Calculated band gap on the k-point mesh, volume per atom and maximum atomic spin moment for crystals that contain magnesium

The table below lists band gap on the k-point mesh, volume per atom and maximum atomic spin moment for 13 crystals that contain magnesium, calculated with PBE+U in VASP. Gaps under 0.1 eV are given as zero. Calculations of this kind do not show whether all of these crystals can be made. Some of them exist only on paper.

```
crystal,gap on the k-point mesh (eV),volume per atom (Å³),max. spin moment of an atom (μB)
MgNi4O5 (P4/mmm),2.56,9.4,1.79
Mg3Mn3CrO8 (C2/m),0.00,10.7,4.56
Mg3Mn3B4O12 (R3),2.91,11.5,4.62
Mg3VGaO6 (Cm),1.65,11.6,1.91
MgVNiO4 (Cmcm),1.44,11.6,1.79
MgCoAgF6 (P-31c),0.32,12.6,3.22
MgVF5 (C2/c),2.42,12.9,1.90
Mg2VP2O9 (I4cm),3.06,13.3,1.10
Ba2Mg2CoF10 (C2/m),3.63,13.9,2.79
EuMgGe (Pnma),0.00,25.4,6.75
Gd2Mg2Al (Fdd2),0.00,26.4,7.14
Eu4Mg3Ga2Sn3 (P6_3/mmc),0.00,28.0,6.80
Gd4MgPt (F-43m),0.00,28.9,7.08
```

On the whole, the band gap on the k-point mesh falls as the maximum atomic spin moment rises: where the maximum atomic spin moment is larger, the band gap on the k-point mesh is mostly smaller. The tendency does not hold for Mg3Mn3B4O12 and MgVNiO4. Although Mg3Mn3B4O12 has the larger maximum atomic spin moment, 4.62 μB compared with 1.79 μB, its band gap on the k-point mesh of 2.91 eV is larger than the 1.44 eV of MgVNiO4.

Comparing Ba2Mg2CoF10 with MgNi4O5 gives one more exception. The band gap on the k-point mesh of Ba2Mg2CoF10 is larger than that of MgNi4O5 (3.63 eV and 2.56 eV), even though Ba2Mg2CoF10 has the larger maximum atomic spin moment (2.79 μB and 1.79 μB). With maximum atomic spin moments of 4.56 μB and 4.62 μB, Mg3Mn3CrO8 and Mg3Mn3B4O12 are close in maximum atomic spin moment, yet the band gap on the k-point mesh is 0.00 eV for Mg3Mn3CrO8 and 2.91 eV for Mg3Mn3B4O12.